The data cover 13 films with (110) faces. Their ionisation energy, mean nearest-neighbour distance and minimum direct gap were computed in VASP at the LDA level.

```
crystal         crystal structure                     film  ionisation energy (eV)  mean nearest-neighbour distance (Å)  minimum direct gap (eV)
GaPO4(110)                 C222_1                    9.7 Å                   8.387                                 1.59                    4.024
SiO2(110)                  rutile                   11.8 Å                   8.246                                 1.72                    3.923
HfO2(110)                  rutile                   13.5 Å                   7.657                                 1.99                    3.772
RbBr(110)               CsCl type                   11.2 Å                   5.437                                 3.41                    3.689
ZnSe(110)             zinc blende                    7.9 Å                   5.840                                 2.37                    1.872
AlAs(110)             zinc blende                   12.2 Å                   5.527                                 2.43                    1.490
ScAl2GaN4(110)                  –   8 Å, Ga at the surface                   5.175                                 2.04                    1.299
Pb5SeS4(110)               I4/mmm                    5.9 Å                   4.477                                 2.69                    1.209
ScAlN2(110)                     –   8 Å, Sc at the surface                   3.827                                 2.05                    1.178
PbSe(110)                       –   9 Å, Pb at the surface                   4.945                                 2.85                    0.972
In3AsP2(110)                    –  12 Å, As at the surface                   5.117                                 2.52                    0.921
ScInN2(110)                P4/mmm                    9.0 Å                   4.104                                 2.20                    0.715
CdO(110)              zinc blende                   10.6 Å                   6.060                                 2.13                    0.381
```

As a rule, a larger minimum direct gap comes with a higher ionisation energy. The trend is clear but not strict. Pb5SeS4(110) and CdO(110) go against this tendency. Pb5SeS4(110) has the larger minimum direct gap of the two (1.209 eV against 0.381 eV). Yet its ionisation energy is lower (4.477 eV against 6.060 eV). A mean minimum direct gap of 3.025 eV holds for the 4 crystals that contain oxygen. The remaining crystals give a mean of 1.483 eV. The minimum direct gap ranges from 0.381 eV for CdO(110) to 4.024 eV for GaPO4(110).